For 6 crystals that contain sulfur, we calculated the volume per atom and density with PBEsol in VASP, and the results are gathered in the table below. The mean atomic mass is simply worked out from the formula, so it is not a result of the calculations.

```
crystal	volume per atom (Å³)	density (g/cm³)	mean atomic mass (u)
AgAuS (Fddd)	20.15	9.256	112
GeSeS (Cc)	25.21	4.032	61
Al2NiS4 (C2/m)	15.93	3.587	34
Sn2TeS (Pm)	29.15	5.654	99
Cd3HgTeS3 (Cm)	27.10	5.833	95
NbMoS4 (Cmmm)	18.81	4.666	53
```

There is a general tendency for the mean atomic mass to be higher in crystals whose volume per atom is larger. Not every pair follows this. Although Cd3HgTeS3 has a larger volume per atom than AgAuS (27.10 Å³ against 20.15 Å³), its mean atomic mass is lower (95 u against 112 u).